## Crystals that contain strontium: computed volume per atom, density, band gap and formation energy

For 7 crystals that contain strontium, the volume per atom, density, band gap and formation energy were calculated with PBE using VASP. The values are given below. With PBE, calculated band gaps tend to come out smaller than the measured values. Volumes calculated with PBE tend to be slightly too large, so the densities come out slightly too low.

| crystal | structure | volume per atom (Å³) | density (g/cm³) | band gap (eV) | formation energy (eV/atom) |
|---|---|---|---|---|---|
| SrMn2Si2 | P4mm | 22.877 | 3.7 | 0.0 | -0.0598 |
| SrAuSi3 | I4mm | 19.709 | 6.2 | 0.0 | -0.3653 |
| SrCaCrBiSe6 | F-43m | 28.482 | 5.0 | 0.0 | -0.6042 |
| BaSrAs | Imm2 | 36.487 | 4.5 | 0.0 | -0.8229 |
| BaSrZr2Te6 | P-6m2 | 34.522 | 5.6 | 0.0 | -1.0974 |
| Sr2HfO4 | I4/mmm | 15.513 | 6.4 | 3.7 | -3.1989 |
| SrCaHf2O6 | I-42m | 13.503 | 7.1 | 4.2 | -3.3812 |

Band gap and density follow each other loosely: the crystals with a larger band gap are mostly those with a higher density.